### Ionisation energy and electron affinity of films with (001) faces

GPAW calculations at the PBEsol level gave the ionisation energy and electron affinity of the 10 films with (001) faces listed here.

```json
[
  {"crystal": "CsHgSe(001)", "crystal structure": "–", "film": "7 Å, Cs at the surface", "ionisation energy (eV)": 2.4, "electron affinity (eV)": 1.40},
  {"crystal": "C(001)", "crystal structure": "Ia-3", "film": "8.9 Å, H-capped", "ionisation energy (eV)": 3.4, "electron affinity (eV)": 0.93},
  {"crystal": "CaO(001)", "crystal structure": "–", "film": "14 Å, Ca at the surface", "ionisation energy (eV)": 4.1, "electron affinity (eV)": 1.05},
  {"crystal": "BaO2(001)", "crystal structure": "I4/mmm", "film": "6.8 Å", "ionisation energy (eV)": 4.4, "electron affinity (eV)": 2.12},
  {"crystal": "SiGe2(001)", "crystal structure": "C2/c", "film": "16.2 Å, H-capped", "ionisation energy (eV)": 4.4, "electron affinity (eV)": 3.74},
  {"crystal": "Rh4BiAs3Te4(001)", "crystal structure": "–", "film": "12 Å, Bi at the surface", "ionisation energy (eV)": 4.5, "electron affinity (eV)": 4.42},
  {"crystal": "Ti3Se2O4(001)", "crystal structure": "–", "film": "7 Å, Se at the surface", "ionisation energy (eV)": 6.2, "electron affinity (eV)": 5.56},
  {"crystal": "In2O3(001)", "crystal structure": "C2/c", "film": "10.6 Å", "ionisation energy (eV)": 6.3, "electron affinity (eV)": 4.96},
  {"crystal": "GeO2(001)", "crystal structure": "Pbcn", "film": "7.2 Å", "ionisation energy (eV)": 7.5, "electron affinity (eV)": 5.42},
  {"crystal": "TiGeO4(001)", "crystal structure": "I4_1/a", "film": "5.1 Å", "ionisation energy (eV)": 7.5, "electron affinity (eV)": 4.63}
]
```

The largest electron affinity belongs to Ti3Se2O4(001), the smallest to C(001). Crystals with a higher ionisation energy mostly have a larger electron affinity. TiGeO4(001) runs against this: its ionisation energy is higher than that of Ti3Se2O4(001) (7.5 eV against 6.2 eV), but its electron affinity is smaller (4.63 eV against 5.56 eV). Mean electron affinity: 4.60 eV for the 3 crystals that contain germanium, 2.92 eV for the rest.